The table reports defect formation energy and maximum shift of a host atom for 7 point defects in crystals that contain indium. These values were not measured but calculated, with MACE-MPA-0 in MACE 0.3.16.

| crystal | crystal structure | defect | defect formation energy (eV) | max. shift of a host atom (Å) |
|---|---|---|---|---|
| AlGa3In2As6 | Cm | Al-on-As antisite (site 6 of 6), cell of 24 atoms | 1.99 | 0.08 |
| AlGa2In2P5 | Cm | Cu interstitial, cell of 31 atoms | 1.51 | 0.09 |
| AlGaIn2O6 | P-6m2 | O vacancy (next to 3 Ga), cell of 29 atoms | 4.62 | 0.10 |
| AlIn5N6 | P3m1 | N vacancy (site 4 of 6), cell of 35 atoms | 1.94 | 0.15 |
| InCuAu2 | P4/mmm | In vacancy, +1% biaxial strain in the (001) plane, cell of 31 atoms | 0.66 | 0.23 |
| AlIn2Sb2As | P3m1 | O interstitial, cell of 25 atoms | -2.13 | 0.57 |
| InN | wurtzite | O interstitial, cell of 37 atoms | 0.41 | 0.64 |

Values of the maximum shift of a host atom range from 0.08 Å for the Al-on-As antisite in AlGa3In2As6 to 0.64 Å for the O interstitial in InN. Crystals with a larger maximum shift of a host atom tend to have a lower defect formation energy. An exception to this tendency is provided by the O vacancy in AlGaIn2O6 and the Al-on-As antisite in AlGa3In2As6: the O vacancy in AlGaIn2O6 has the larger maximum shift of a host atom of the two (0.10 Å against 0.08 Å), yet its defect formation energy (4.62 eV) is higher than that of the Al-on-As antisite in AlGa3In2As6 (1.99 eV). For the remaining crystals the mean maximum shift of a host atom is 0.40 Å, whereas for the 3 crystals that contain gallium it is 0.09 Å. The energies reported are those of neutral defects, for which atoms are exchanged with the pure elements.